## Density and effective electron mass for a set of crystals of space group P2/m

Below are density and effective electron mass of 11 crystals of space group P2/m, calculated with PBEsol using GPAW 26.7.0.

```
crystal     density (g/cm³)  electron mass (mₑ)
Mg4ZrSnO8             4.582               0.409
GeSn3O8               6.734               0.186
NaMgHI2               3.917               0.474
Mg4HfSnO8             5.515               0.385
MgCuHBr2              4.261               0.445
BaSrSb4O12            5.513               0.412
Mg4ZnCdO6             5.102               0.289
ZrSi2GeO8             5.087               0.693
SiGeSn2O8             6.222               0.231
Si2GeSnO8             5.580               0.297
BaSrHfSnO6            7.384               0.359
```

Effective electron mass ranges from 0.186 mₑ for GeSn3O8 up to 0.693 mₑ for ZrSi2GeO8. On the whole, effective electron mass runs against density: where the density is higher, the effective electron mass tends to be smaller.

The trend does not hold for Mg4HfSnO8 and Mg4ZnCdO6. Although the density of Mg4HfSnO8 is higher (5.515 g/cm³ versus 5.102 g/cm³), its effective electron mass is larger (0.385 mₑ versus 0.289 mₑ). Another case runs against the tendency. The density of ZrSi2GeO8 (5.087 g/cm³) is higher than that of MgCuHBr2 (4.261 g/cm³), whereas the effective electron mass of ZrSi2GeO8 (0.693 mₑ) is larger than the effective electron mass of MgCuHBr2 (0.445 mₑ). The mean effective electron mass is 0.311 mₑ among the 6 crystals that contain tin and 0.463 mₑ among the others. Mg4ZnCdO6 and ZrSi2GeO8 match closely in density (5.102 g/cm³, 5.087 g/cm³) and still differ clearly in effective electron mass (0.289 mₑ, 0.693 mₑ).